The rows hold 13 crystals of three elements. Their band gaps are calculated values, obtained with PBE+D2 in Quantum ESPRESSO. All crystal structures had been relaxed with PBE+D3(BJ) before these calculations. Unlike the other values, mean atomic mass is taken directly from the formula.

\begin{tabular}{lrrr}
\hline
crystal & structure & band gap (eV) & mean atomic mass (u) \\
\hline
ZnCd3Se4 & I-42m & 0.672 & 89.8 \\
In2SeS & P6\_3mc & 0.586 & 85.2 \\
Sc2Te2Se & R-3m & 0.000 & 84.8 \\
ZrIN & Pmmn & 1.253 & 77.4 \\
ZnSnO2 & P4mm & 1.487 & 54.0 \\
MgSnO2 & P4mm & 1.484 & 43.8 \\
CdSiN2 & P-6m2 & 0.000 & 42.1 \\
CuAgF4 & P2\_1/c & 0.000 & 41.2 \\
GaAlN2 & P-6m2 & 1.643 & 31.2 \\
AlPN2 & P-6m2 & 0.000 & 21.5 \\
MgSiN2 & P-6m2 & 0.000 & 20.1 \\
AlBN2 & P-6m2 & 2.319 & 16.5 \\
Al3B5N8 & P3m1 & 0.000 & 15.4 \\
\hline
\end{tabular}

Mean atomic mass and band gap show no clear relation in this table.

PBE+D2 band gaps usually fall short of measured ones.